The table below lists the minimum direct gap and effective electron mass of 16 crystals that contain germanium, all calculated with LDA in GPAW. The crystal structures had been relaxed with PBEsol before these calculations.

```
crystal    structure  minimum direct gap (eV)  electron mass (mₑ)
Sr2GeTe3       P-3m1                    0.939                 0.2
Ge3N4          I-43d                    1.966                 0.2
HfGeSn2O8       Pmmm                    1.157                 0.2
GePbO2        Cmc2_1                    1.663                 0.3
HfGeO4          Cmmm                    1.486                 0.3
MgGeN2          R-3m                    2.723                 0.4
GeO2          P3_221                    3.370                 0.4
GeSb2O6        P-31m                    1.880                 0.5
GeSnO4            C2                    2.386                 0.5
HfGeO4            Pc                    3.605                 0.6
Si3GeO8           C2                    4.668                 0.6
HfGeO4          Amm2                    4.329                 0.7
TiGe2O6           C2                    4.160                 1.2
Hf2SiGeO8        I-4                    4.576                 1.2
Li2TiGeO5     P4/nmm                    3.799                 2.4
TiGeO4            C2                    4.157                 3.3
```

- Si3GeO8 comes out with the largest minimum direct gap, at 4.668 eV, while Sr2GeTe3 has the smallest minimum direct gap, at 0.939 eV.
- There is a rough trend that the effective electron mass is larger where the minimum direct gap is larger.
- The trend breaks for Si3GeO8 and Li2TiGeO5. Si3GeO8 has a minimum direct gap of 4.668 eV and Li2TiGeO5 one of 3.799 eV, yet the effective electron mass is 0.6 mₑ for Si3GeO8 and 2.4 mₑ for Li2TiGeO5, so smaller for Si3GeO8.
- TiGe2O6 and TiGeO4 are a good example that a similar minimum direct gap does not mean a similar effective electron mass: 4.160 eV and 4.157 eV, but 1.2 mₑ and 3.3 mₑ.
- The mean minimum direct gap is 4.039 eV for the 3 crystals that contain titanium and 2.673 eV for all other crystals in the table.